The table below lists the calculated density of states near the Fermi level and maximum shift of a host atom of 18 point defects in crystals that contain molybdenum. All values were obtained with PBE+D3(BJ) in VASP.

| crystal | crystal structure | defect | DOS within 0.4 eV of the Fermi level (states/eV per atom) | max. shift of a host atom (Å) |
|---|---|---|---|---|
| ZrWMo2S8 | Pmm2 | W-on-Mo antisite (site 2 of 2), cell of 24 atoms | 0.30 | 0.0 |
| NbMo3Se8 | Pmm2 | Mo vacancy (site 3 of 3), cell of 23 atoms | 0.64 | 0.0 |
| NbWMo2S8 | Pmm2 | S vacancy (next to 2 Mo and 1 Nb), cell of 23 atoms | 0.24 | 0.1 |
| TaW2MoSe8 | Pmm2 | Ta-on-W antisite (site 1 of 2), cell of 24 atoms | 0.31 | 0.1 |
| TaWMo2S8 | Pmm2 | S-on-Mo antisite (site 2 of 2), cell of 24 atoms | 0.37 | 0.1 |
| TaMoTe2S2 | P-6m2 | Mo vacancy, cell of 23 atoms | 0.84 | 0.1 |
| NbMo3S8 | P-6m2 | S vacancy (site 3 of 4), cell of 35 atoms | 0.24 | 0.1 |
| VWMo2S8 | Pmm2 | S-on-Mo antisite (site 2 of 2), cell of 24 atoms | 0.24 | 0.1 |
| TaW2MoS8 | P3m1 | S-on-W antisite (site 2 of 2), cell of 36 atoms | 0.24 | 0.1 |
| VMoSe2S2 | P-6m2 | V vacancy, cell of 23 atoms | 0.47 | 0.1 |
| Mo3SnS8 | P-6m2 | S-on-Mo antisite (site 2 of 2), cell of 36 atoms | 0.15 | 0.1 |
| TaMoSe4 | P-6m2 | Se-on-Ta antisite, cell of 24 atoms | 0.22 | 0.1 |
| NbW2MoSe8 | Pmm2 | Se vacancy (next to 2 Nb and 1 W), cell of 23 atoms | 0.19 | 0.1 |
| ReMoSeS3 | P3m1 | Re vacancy, cell of 23 atoms | 0.31 | 0.2 |
| NbMo3SeS7 | P3m1 | Mo vacancy (site 1 of 3), cell of 35 atoms | 0.37 | 0.2 |
| TaMoSe2S2 | P3m1 | Se-on-Mo antisite, cell of 24 atoms | 0.50 | 0.2 |
| VMoTe2S2 | P3m1 | Te-on-Mo antisite, cell of 24 atoms | 0.49 | 0.3 |
| W3MoTe8 | Pm | W vacancy (site 1 of 3), cell of 23 atoms | 0.46 | 0.4 |

No clear connection between the maximum shift of a host atom and the density of states near the Fermi level can be seen in these data.